Computed gap between filled and empty levels, maximum shift of a host atom and outward shift of the neighbours of tellurium vacancies in crystals that contain tellurium

The table summarizes the gap between filled and empty levels, maximum shift of a host atom and outward shift of the neighbours computed for 11 tellurium vacancies in crystals that contain tellurium, using the r2SCAN method as implemented in VASP 6.6.1.

```
crystal,crystal structure,defect,gap between filled and empty levels (eV),max. shift of a host atom (Å),mean outward shift of neighbours (Å)
Cd5Te2SeS2,R3m,"Te vacancy (site 1 of 2), cell of 29 atoms",0.68,0.688,-0.41
CdHg3Te4,P-43m,"Te vacancy, cell of 31 atoms",0.52,0.880,-0.45
SnPbTeS,R3m,"Te vacancy, cell of 27 atoms",0.00,0.725,-0.18
Sn3Te2S,P-3m1,"Te vacancy, cell of 23 atoms",0.30,0.546,-0.18
SrTe,rock salt,"Te vacancy, cell of 31 atoms",0.36,0.045,-0.05
BiSbTe3,–,"Te vacancy (next to 4 Bi and 2 Sb), sheet, cell of 19 atoms",0.16,0.234,-0.14
ZnCd3Te4,P-43m,"Te vacancy, cell of 31 atoms",1.60,0.779,-0.37
PtTe2,Pa-3,"Te vacancy, cell of 23 atoms",0.00,0.229,0.14
GeTe,R3m,"Te vacancy, cell of 31 atoms",0.43,0.805,-0.25
Ge4SnTe4S,R3m,"Te vacancy (site 4 of 4), cell of 29 atoms",0.00,0.518,-0.22
Ge2PbTe2Se,P3m1,"Te vacancy (6-fold site), cell of 23 atoms",0.68,1.147,-0.20
```

In most cases, the maximum shift of a host atom is smaller where the outward shift of the neighbours is larger. One counterexample is found in the Te vacancy in Ge2PbTe2Se, whose outward shift of the neighbours is larger than that of the Te vacancy in Cd5Te2SeS2 (-0.20 Å against -0.41 Å) while its maximum shift of a host atom is larger (1.147 Å against 0.688 Å). The outward shifts of the neighbours range from -0.45 Å for the Te vacancy in CdHg3Te4 to 0.14 Å for the Te vacancy in PtTe2. The mean outward shift of the neighbours is -0.41 Å for the 3 members that contain cadmium and -0.14 Å for the remainder of the set.